Crystals that contain phosphorus and their calculated bulk modulus, volume per atom and shear modulus

We calculated the bulk modulus, volume per atom and shear modulus of 12 crystals that contain phosphorus with GFN1-xTB, using tblite 0.8.0, and the results are collected in the following table. These results do not imply that all of the crystals can be prepared. Calculations of this kind are silent on that question, and some of the structures are hypothetical.

| crystal | structure | bulk modulus (GPa) | volume per atom (Å³) | shear modulus (GPa) |
|---|---|---|---|---|
| In3AsP2 | Pm | 62 | 27.0 | 20 |
| In7As2P5 | C2 | 63 | 27.0 | 21 |
| Al2In5As3P4 | R3m | 61 | 25.0 | 20 |
| Ga4SbAsP2 | Amm2 | 63 | 24.3 | 31 |
| Al2Ga5InSb2P6 | Fmm2 | 68 | 23.7 | 31 |
| Ga2InP3 | Imm2 | 72 | 23.4 | 36 |
| Al2Ga4As5P | C222 | 61 | 22.9 | 31 |
| Al2Ga3As3P2 | Cm | 64 | 22.6 | 33 |
| Al4GaInP6 | C222 | 71 | 22.3 | 35 |
| Al3Ga2As2P3 | Cm | 66 | 22.0 | 35 |
| Al7SbAs2P4 | Cm | 70 | 21.8 | 32 |
| B2PN | Ima2 | 241 | 8.9 | 171 |

The mean volume per atom is 24.1 Å³ for the 8 crystals that contain arsenic and 19.6 Å³ for the rest of the set. Crystals with a larger volume per atom tend to have a lower shear modulus. One departure from the trend involves Ga2InP3 and Al7SbAs2P4: Ga2InP3 has the larger volume per atom of the two (23.4 Å³ versus 21.8 Å³) but the higher shear modulus (36 GPa versus 32 GPa).